Calculated minimum direct gaps for crystals that contain cobalt

What you see in the table are the minimum direct gaps of 10 crystals that contain cobalt, calculated with PBEsol using GPAW. The mean atomic mass is not a calculated result. It follows directly from the formula.

| crystal | mean atomic mass (u) | minimum direct gap (eV) |
|---|---|---|
| CoF2 (P4_2/mnm) | 32 | 0.320 |
| CoAgO2 (R-3m) | 50 | 0.413 |
| CoAgO2 (P6_3/mmc) | 50 | 0.422 |
| NaCo2AgO4 (C2/m) | 39 | 0.438 |
| TaCoSn2O6 (Fm-3m) | 57 | 0.768 |
| LiCoO2 (P6_3mc) | 24 | 1.030 |
| CoAsS (Pca2_1) | 55 | 1.042 |
| Zr2Co2SbAs (R3m) | 83 | 1.108 |
| NbCoPb (half-Heusler) | 120 | 1.336 |
| ZrCoP (half-Heusler) | 60 | 2.032 |

The minimum direct gap spans from 0.320 eV for CoF2 up to 2.032 eV for ZrCoP. The minimum direct gap and the mean atomic mass mostly go up together here. Where the minimum direct gap is larger, the mean atomic mass is usually higher too.

LiCoO2 and CoAgO2 (R-3m) go against the trend. LiCoO2 has the larger minimum direct gap of the two (1.030 eV versus 0.413 eV), but its mean atomic mass of 24 u is lower than the 50 u we get for CoAgO2 (R-3m). A quick split helps here: the 3 crystals that contain silver come to 0.424 eV in mean minimum direct gap, the others to 1.091 eV.